Calculations with PET-MAD-S 1.6 in UPET 0.3.1 have now been completed for 16 films with (11-20) faces that contain palladium, and the table presents the resulting surface energy and mean nearest-neighbour distance.

```
crystal           crystal structure    film  surface energy (J/m²)  mean nearest-neighbour distance (Å)
CoPdO2(11-20)                  R-3m   7.2 Å                    2.0                                 1.88
PdPtF6(11-20)                   R-3  10.5 Å                    0.6                                 1.94
CoPdSeO(11-20)                  R3m   9.5 Å                    0.8                                 2.01
Cs2PdC2(11-20)                P-3m1   8.6 Å                    0.3                                 2.15
PdSe(11-20)               NiAs type   5.7 Å                    0.5                                 2.51
ZnAl4Pd(11-20)                 R-3m   6.2 Å                    1.3                                 2.52
SrPdP(11-20)               P6_3/mmc   4.1 Å                    1.0                                 2.53
Ti4PdSi(11-20)                P-6m2   9.0 Å                    1.8                                 2.55
AuPd2Sn2(11-20)                P3m1   6.7 Å                    0.9                                 2.69
InAuPdSn(11-20)                P3m1   8.4 Å                    0.9                                 2.70
AuPdSn2(11-20)                P-3m1   6.4 Å                    0.9                                 2.71
BaPdAs(11-20)                 P-6m2   8.6 Å                    0.8                                 2.72
AuPd(11-20)                    R-3m   5.7 Å                    1.4                                 2.75
Ag3Pd(11-20)                  P-6m2   5.6 Å                    1.3                                 2.76
PdBi(11-20)               NiAs type  10.7 Å                    0.8                                 2.78
Y2PdPtBi2(11-20)                R3m   7.0 Å                    1.1                                 2.81
```

The data do not show any evident connection between the mean nearest-neighbour distance and the surface energy. SrPdP(11-20) and Ti4PdSi(11-20) show that a similar mean nearest-neighbour distance need not imply a similar surface energy: their mean nearest-neighbour distances are 2.53 Å and 2.55 Å, their surface energies 1.0 J/m² and 1.8 J/m².